## Table of volume per atom and formation energy for crystals of space group C2/m

Calculations with LDA in GPAW 26.7.0 were carried out for 10 crystals of space group C2/m, and the resulting volume per atom and formation energy are collected in the table.

| crystal | volume per atom (Å³) | formation energy (eV/atom) |
|---|---|---|
| TaMnGe4 | 14.3 | -0.1054 |
| NbMo7 | 15.2 | -0.0506 |
| Pb4Te2SeS | 29.0 | -0.4510 |
| Hf3SnSe8 | 23.9 | -0.9382 |
| Ti2FeS4 | 14.3 | -1.4203 |
| Sn4Te2SeS | 27.0 | -0.3646 |
| Zr5Te2Se2 | 22.0 | -1.1122 |
| Ge4Te2SeS | 22.2 | -0.1778 |
| TaMo3N2 | 11.8 | -0.7429 |
| BaHfH6 | 9.0 | -0.4446 |

- The largest volume per atom in the table is found for Pb4Te2SeS (29.0 Å³), and the smallest volume per atom for BaHfH6 (9.0 Å³).
- When volume per atom is compared with formation energy, no clear pattern is found for these crystals.
- A steady increase in volume per atom is seen when one element is replaced by the next one down its group: Ge4Te2SeS 22.2 Å³, Sn4Te2SeS 27.0 Å³, Pb4Te2SeS 29.0 Å³.
- Averaged over the 5 crystals that contain selenium, the volume per atom comes to 24.8 Å³, while the other crystals give a mean of 12.9 Å³.
- Although the volume per atom is nearly equal for Zr5Te2Se2 (22.0 Å³) and Ge4Te2SeS (22.2 Å³), their formation energy differs clearly: -1.1122 eV/atom against -0.1778 eV/atom.

Not all of these crystals are necessarily accessible in practice. Such calculations cannot show this, and some of the structures are hypothetical.